**Results for single layers: ionisation energy and minimum direct gap**

The table below lists the ionisation energy and minimum direct gap of 13 single layers, calculated with vdW-DF-cx in VASP. Structure relaxation had been done in advance, with PBE+D3(BJ).

<table>
<tr><th>crystal</th><th>ionisation energy (eV)</th><th>minimum direct gap (eV)</th></tr>
<tr><td>HfTiN2Cl2</td><td>6.41</td><td>1.1</td></tr>
<tr><td>WSe2</td><td>5.22</td><td>1.7</td></tr>
<tr><td>WMoSe4</td><td>5.33</td><td>1.5</td></tr>
<tr><td>PtSe2</td><td>5.76</td><td>1.5</td></tr>
<tr><td>In2S3</td><td>6.93</td><td>1.2</td></tr>
<tr><td>MoTe4Br</td><td>5.23</td><td>1.0</td></tr>
<tr><td>Cu2WS4</td><td>5.76</td><td>1.9</td></tr>
<tr><td>Bi2Te3</td><td>5.47</td><td>1.3</td></tr>
<tr><td>GaS</td><td>6.39</td><td>2.7</td></tr>
<tr><td>SnO</td><td>5.50</td><td>3.0</td></tr>
<tr><td>ZrHf2Se6</td><td>5.58</td><td>0.5</td></tr>
<tr><td>SnSe2</td><td>6.05</td><td>1.1</td></tr>
<tr><td>BiSbTe3</td><td>5.21</td><td>1.0</td></tr>
</table>

The ionisation energy ranged from 5.21 eV for BiSbTe3 to 6.93 eV for In2S3. The minimum direct gap did not follow the ionisation energy in any clear way here. The ionisation energy hardly separated HfTiN2Cl2 (6.41 eV) from GaS (6.39 eV). The minimum direct gap did: 1.1 eV for HfTiN2Cl2, 2.7 eV for GaS.